## Crystals of space group Amm2 compared by minimum direct gaps

This table covers 10 crystals of space group Amm2. Its columns hold the minimum direct gaps, which we obtain from TPSS calculations in VASP 6.6.1. PBEsol supplies the relaxed structures on which these calculations rest. The formula fixes the mean atomic mass, so no calculation enters it.

| crystal | minimum direct gap (eV) | mean atomic mass (u) |
|---|---|---|
| Ca2ZrTiO6 | 3.457 | 31.52 |
| Sr2ZrTiO6 | 3.240 | 41.03 |
| Ba2ZrTiO6 | 3.206 | 50.97 |
| K5PS4Cl2 | 3.091 | 35.47 |
| ZrTiPb2O6 | 2.763 | 64.95 |
| Ba2TiPbO6 | 1.389 | 62.57 |
| Zn3CdSe4 | 1.342 | 78.05 |
| K4Ag2BiAs | 1.332 | 82.00 |
| In4AsP3 | 0.482 | 78.39 |
| MgZnCd2O4 | 0.469 | 47.31 |

The minimum direct gap is largest for Ca2ZrTiO6 and smallest for MgZnCd2O4: 3.457 eV against 0.469 eV. On the whole, the crystals with the larger minimum direct gap have the lower mean atomic mass. ZrTiPb2O6 and MgZnCd2O4 break the tendency. The minimum direct gap is larger for ZrTiPb2O6 (2.763 eV, against 0.469 eV), while the mean atomic mass is higher for ZrTiPb2O6 (64.95 u, against 47.31 u). Going down the group in Ca2ZrTiO6 3.457 eV, Sr2ZrTiO6 3.240 eV, Ba2ZrTiO6 3.206 eV, the minimum direct gap decreases every time. We cannot tell from such calculations whether every crystal here can be made. A few of them exist only on paper.